### Mean nearest-neighbour distances: calculated values for crystals that contain silicon

The table lists the mean nearest-neighbour distances of 8 crystals that contain silicon, calculated with SevenNet-0+D3(BJ) in SevenNet 0.13.0. The mean atomic masses are determined by the formulas, not by the calculations.

| crystal | structure | mean atomic mass (u) | mean nearest-neighbour distance (Å) |
|---|---|---|---|
| SiGeO4 | R-3m | 27.45 | 1.6525 |
| Si5GeN8 | R-3m | 23.22 | 1.8172 |
| SnSiO4 | I4_1/a | 35.13 | 1.7403 |
| Si2CN4 | P2_1/m | 17.74 | 1.5829 |
| Si2CO6 | C222 | 18.24 | 1.4862 |
| HfSiO4 | F222 | 45.10 | 1.7312 |
| SiSe2 | Ibam | 62.01 | 2.2961 |
| TiSiN2O | Cm | 23.99 | 1.7259 |

Crystals with a larger mean nearest-neighbour distance tend to have a higher mean atomic mass. Si5GeN8 and SiGeO4 run against this tendency. Although the mean nearest-neighbour distance of Si5GeN8 is larger, 1.8172 Å as against 1.6525 Å, its mean atomic mass (23.22 u) is lower than that of SiGeO4 (27.45 u). The mean nearest-neighbour distance is largest for SiSe2 (2.2961 Å) and smallest for Si2CO6 (1.4862 Å). HfSiO4 and TiSiN2O have nearly the same mean nearest-neighbour distance (1.7312 Å and 1.7259 Å) but clearly different mean atomic masses (45.10 u and 23.99 u).